Computed ionisation energy, minimum direct gap and electron affinity of films that contain zinc

Below are the ionisation energy, minimum direct gap and electron affinity of 9 films that contain zinc. None of these numbers are measured. They come from PBE+D4 calculations done in CP2K. Before these calculations, the structures had been relaxed with a different method, PBEsol.

| crystal | crystal structure | film | ionisation energy (eV) | minimum direct gap (eV) | electron affinity (eV) |
|---|---|---|---|---|---|
| ZnCdTe2(110) | I-42d | 8.9 Å | 4.894 | 1.72 | 3.18 |
| Zn3SeS2(100) | Imm2 | 3.9 Å | 5.978 | 2.77 | 3.21 |
| MgZn2Te2Se(100) | Imm2 | 6.4 Å | 5.162 | 1.96 | 3.44 |
| CdZnS2(11-20) | P3m1 | 3.9 Å | 6.280 | 2.76 | 3.52 |
| Zn2SeS(11-20) | P3m1 | 7.8 Å | 6.003 | 2.48 | 3.53 |
| ZnTe(10-10) | P6_3mc | 12.4 Å | 4.275 | 0.46 | 3.81 |
| Zn2HgSeS2(100) | Imm2 | 5.9 Å | 5.708 | 1.68 | 4.03 |
| ZnS(10-10) | P6_3mc | 4.4 Å | 4.874 | 0.77 | 4.10 |
| ZnO(10-10) | wurtzite | 11.2 Å | 5.840 | 0.96 | 4.88 |

At the top end of the minimum direct gap column sits Zn3SeS2(100) with 2.77 eV. At the bottom end sits ZnTe(10-10) with 0.46 eV. In most cases, a crystal whose minimum direct gap is larger also has an ionisation energy that is higher.

The trend does not hold everywhere. ZnCdTe2(110) has a larger minimum direct gap than ZnO(10-10) (1.72 eV vs. 0.96 eV), and still its ionisation energy (4.894 eV) is lower than that of ZnO(10-10) (5.840 eV). If you take only the 4 crystals that contain selenium, their mean minimum direct gap is 2.22 eV. For the others it is 1.33 eV.